## Crystals of space group Cm and their computed density of states near the Fermi level and density

Calculations with vdW-DF-C09 in SIESTA supply the density of states near the Fermi level and density of 11 crystals of space group Cm, and the table collects the results. Calculations like these leave open whether every crystal listed here can be made. Some of them exist only on paper.

```
crystal	DOS within 0.2 eV of the Fermi level (states/eV per atom)	density (g/cm³)
Ti2TeSe2S	0.3	5.2
LaScTi2O6	0.4	5.2
SbAsTe2S	0.1	5.9
InSbTe2S	0.5	6.1
LaTi2SbO6	0.2	6.2
Ti2FeTe3Se	1.1	6.7
NbWN2Cl2	0.3	7.0
Ni3Sn3Sb	0.4	8.6
TiWN	0.4	11.4
ZrWN	0.3	11.7
HfWN	0.3	15.6
```

Going down a group for one element while keeping the rest fixed, as in TiWN 11.4 g/cm³, ZrWN 11.7 g/cm³, HfWN 15.6 g/cm³, the density increases steadily. Knowing the density of states near the Fermi level of a crystal in this table tells us little about its density, since the two are not related in any evident way. Grouping the table in two, the 4 crystals that contain nitrogen reach a mean density of 11.4 g/cm³, and the other crystals one of 6.3 g/cm³.